### Notes on nitrogen vacancies: defect formation energy and density of states near the Fermi level

We consider 8 nitrogen vacancies. Their defect formation energy and density of states near the Fermi level were computed in VASP 6.6.1 at the PBEsol level and are listed below.

| crystal | crystal structure | defect | defect formation energy (eV) | DOS within 0.4 eV of the Fermi level (states/eV per atom) |
|---|---|---|---|---|
| HfTi2N3 | I4/mmm | N vacancy (next to 1 Hf and 5 Ti), cell of 29 atoms | 3.2 | 0.411 |
| Nb3MoN4 | P-6m2 | N vacancy (next to 3 Mo and 3 Nb), cell of 31 atoms | 1.3 | 0.366 |
| Hf2NbN3 | Immm | N vacancy (site 2 of 2), cell of 29 atoms | 3.2 | 0.363 |
| Ta3Nb3C2N4 | Cm | N vacancy (site 3 of 4), cell of 35 atoms | 2.9 | 0.363 |
| ZrHf4N5 | I4/m | N vacancy (next to 5 Hf and 1 Zr), cell of 29 atoms | 3.6 | 0.317 |
| Hf4CN3 | Cmmm | N vacancy (site 1 of 2), cell of 31 atoms | 3.3 | 0.260 |
| Ta5NbN6 | P-6 | N vacancy, cell of 35 atoms | 3.6 | 0.194 |
| Ga6AsN5 | P3m1 | N vacancy (site 4 of 5), cell of 35 atoms | 3.7 | 0.179 |

At the top of the range lies the N vacancy in Ga6AsN5, with a defect formation energy of 3.7 eV. At the bottom lies the N vacancy in Nb3MoN4, with 1.3 eV. An inverse trend is visible. Crystals with a higher density of states near the Fermi level mostly show a lower defect formation energy. Not every pair follows this. The N vacancy in HfTi2N3 has a density of states near the Fermi level of 0.411 states/eV per atom, and the N vacancy in Ta3Nb3C2N4 one of 0.363 states/eV per atom. The defect formation energy of the N vacancy in HfTi2N3 is higher, however, at 3.2 eV compared with 2.9 eV. The 4 crystals that contain niobium have a mean defect formation energy of 2.8 eV. For the others, the mean is 3.5 eV.

All defects considered here are neutral. Energies are given for atoms exchanged with the pure elements.